## Crystals of three elements: maximum atomic spin moment, density of states near the Fermi level and degree of spin polarisation near the Fermi level

For 13 crystals of three elements the table gives maximum atomic spin moment, density of states near the Fermi level and degree of spin polarisation near the Fermi level. The numbers were calculated with LDA (VWN), run in FLEUR MaX-R8.1. The atoms sit where a prior PBEsol relaxation put them. The formula alone gives the mean atomic mass. It does not depend on the calculations.

| crystal | max. spin moment of an atom (μB) | DOS within 0.2 eV of the Fermi level (states/eV per atom) | mean atomic mass (u) | degree of spin polarisation (%) |
|---|---|---|---|---|
| SrFeO3 (cubic perovskite) | 2.65 | 0.23 | 38.29 | 31.7 |
| Gd2MgGe2 (P4/mbm) | 6.96 | 0.36 | 96.81 | 8.4 |
| GdCo3B2 (P6/mmm) | 6.90 | 0.56 | 59.28 | 2.0 |
| Co6NiAg (P-6m2) | 1.70 | 0.88 | 65.02 | 65.4 |
| FeCoB (Fmmm) | 1.63 | 0.96 | 41.86 | 21.4 |
| EuZnSn (Immm) | 6.71 | 0.97 | 112.02 | 67.6 |
| MnCoO3 (R-3) | 2.43 | 1.12 | 32.37 | 34.0 |
| CaMn2Sb2 (P-3m1) | 2.78 | 1.15 | 78.69 | 38.0 |
| CoNiPt2 (Cm) | 1.83 | 1.24 | 126.95 | 47.6 |
| EuZnSi (Immm) | 6.65 | 1.31 | 81.81 | 84.8 |
| FeIr2Sn (Heusler) | 2.92 | 1.52 | 139.75 | 70.3 |
| CoNiSi (half-Heusler) | 0.81 | 1.55 | 48.57 | 56.6 |
| Er3InN (Pm-3m) | 2.51 | 7.30 | 126.12 | 95.1 |

On the whole, the crystals with a higher degree of spin polarisation near the Fermi level are also the ones with a higher density of states near the Fermi level. Co6NiAg breaks this: its degree of spin polarisation near the Fermi level is higher than that of MnCoO3, 65.4 % against 34.0 %, yet its density of states near the Fermi level is lower, 0.88 states/eV per atom against 1.12 states/eV per atom. Er3InN has the highest density of states near the Fermi level in the table, 7.30 states/eV per atom, while SrFeO3 has the lowest, 0.23 states/eV per atom.